For 15 films that contain tellurium, the minimum direct gap, electron affinity and ionisation energy were obtained from PBEsol calculations carried out in Quantum ESPRESSO 7.5, and the results are compiled below. The crystal structures were not relaxed in these calculations but taken from a prior relaxation with PBE.

```
crystal	crystal structure	film	minimum direct gap (eV)	electron affinity (eV)	ionisation energy (eV)
KNaTe(001)	Pnma	14.1 Å	1.797	1.8	3.57
BeTe(11-20)	wurtzite	4.0 Å	2.860	3.1	5.95
SnPbTeSe(11-20)	R3m	4.5 Å	1.230	3.6	4.79
ZnCdTe2(11-20)	P3m1	9.0 Å	1.668	3.8	5.43
Cd3Te2Se(010)	Imm2	6.9 Å	1.426	4.0	5.46
Ge2TeS(010)	Cm	12.1 Å	0.969	4.1	5.02
Cd5Te4Se(11-20)	R3m	9.2 Å	1.271	4.1	5.41
GeTe(11-20)	R3m	4.2 Å	0.757	4.1	4.67
In2TeC(11-20)	R3m	8.0 Å	0.693	4.3	4.92
AgInTe2(100)	P-42_1m	14.7 Å	0.787	4.3	5.13
Cd3TeSeS(100)	Imm2	8.9 Å	1.101	4.4	5.47
CdHgTeSe(11-20)	R3m	9.1 Å	0.909	4.4	5.35
HgTe(110)	zinc blende	11.8 Å	0.317	4.6	4.95
Cd5Te3S2(110)	–	12 Å, S at the surface	0.744	4.7	5.45
SrCdGeTe4(100)	–	13 Å, Te at the surface	0.578	4.9	5.43
```

A clear connection between minimum direct gap and ionisation energy cannot be established from these data. Among the crystals listed, BeTe(11-20) exhibits the highest ionisation energy, at 5.95 eV, while KNaTe(001) exhibits the lowest, at 3.57 eV.